### Films with (101) faces: work function and surface energy

For 16 films with (101) faces, the work function and surface energy were calculated in CP2K 2026.2 at the PBE level and are listed in the table.

```
crystal,crystal structure,film,work function (eV),surface energy (J/m²)
Li4WO4(101),I4/m,11.7 Å,3.05,0.250
Zr2Zn(101),I4/mmm,15.8 Å,3.36,1.675
BaCr2As2(101),I4/mmm,3.9 Å,3.74,0.711
AlIn(101),P4/mmm,12.9 Å,3.98,0.405
ZrH(101),P4_2/mmc,5.4 Å,3.98,1.533
CrSb2(101),I4/mcm,4.3 Å,4.09,0.285
Ta2Co(101),I4/mcm,5.8 Å,4.24,2.906
TiH2(101),I4/mmm,5.1 Å,4.25,1.339
Ta2Si(101),I4/mcm,3.9 Å,4.26,2.495
SrNi2As2(101),I4/mmm,11.6 Å,4.52,0.720
LaRu2Si2(101),I4/mmm,11.7 Å,4.69,1.980
MnGa(101),P4/mmm,8.7 Å,4.69,1.155
WGe2(101),I4/mmm,9.3 Å,4.70,1.414
MoGe2(101),I4/mmm,15.5 Å,4.90,1.488
Pt2Si(101),I4/mmm,9.9 Å,5.09,1.327
NiRuSi4(101),P4/mmm,6.4 Å,5.11,1.102
```

NiRuSi4(101) has the largest work function, at 5.11 eV. Li4WO4(101) has the smallest, at 3.05 eV. We see no clear link between the work function and the surface energy among these crystals. With a work function of 4.24 eV for Ta2Co(101) and 4.25 eV for TiH2(101), the two are close in work function, yet their surface energies differ clearly: 2.906 J/m² against 1.339 J/m². Averaged over the 4 crystals that contain silicon, the work function is 4.79 eV. For the rest it is 4.12 eV.